Volume per atom, density and isotopically pure lattice thermal conductivity at 300 K of crystals of space group P-43m

The volume per atom, density and isotopically pure lattice thermal conductivity at 300 K shown below were computed for 15 crystals of space group P-43m using PET-OMat-S in UPET 0.3.1. Unlike the other columns, the mean atomic mass is fixed by the formula and needs no calculation.

\begin{tabular}{lrrrr}
\hline
crystal & volume per atom (Å³) & mean atomic mass (u) & density (g/cm³) & lattice thermal conductivity at 300 K, single isotopes (W/(m K)) \\
\hline
Cd3HgTe4 & 36.528 & 131.03 & 5.956 & 2 \\
Mg3ZnTe4 & 33.316 & 81.09 & 4.042 & 10 \\
Al3InSb4 & 31.684 & 85.35 & 4.473 & 16 \\
Al4Sb3P & 27.609 & 63.02 & 3.791 & 31 \\
Al3InAs4 & 24.905 & 61.93 & 4.129 & 24 \\
Al4SbP3 & 22.964 & 40.33 & 2.916 & 30 \\
Zn4SeS3 & 21.021 & 54.58 & 4.312 & 19 \\
Ga3BAs4 & 20.994 & 64.96 & 5.138 & 26 \\
Al3GaP4 & 20.884 & 34.32 & 2.729 & 43 \\
Si7Ge & 20.768 & 33.65 & 2.691 & 70 \\
Ga4AsN3 & 14.370 & 49.48 & 5.718 & 25 \\
Hf3SnO8 & 11.229 & 65.18 & 9.639 & 3 \\
Hf3TiO8 & 10.866 & 59.28 & 9.059 & 3 \\
B4PN3 & 7.379 & 14.53 & 3.270 & 140 \\
SiC7 & 6.941 & 14.02 & 3.354 & 246 \\
\hline
\end{tabular}

A larger volume per atom generally goes along with a higher mean atomic mass in this set. An example of an exception is provided by Al4SbP3 and Hf3SnO8. The volume per atom is larger for Al4SbP3 (22.964 Å³) than for Hf3SnO8 (11.229 Å³), but the mean atomic mass is lower for Al4SbP3, at 40.33 u against 65.18 u. At one end of the range stands Cd3HgTe4, with a volume per atom of 36.528 Å³, and at the other SiC7, with 6.941 Å³. For the 3 entries that contain antimony, the mean volume per atom comes to 27.419 Å³. The other entries average 19.100 Å³.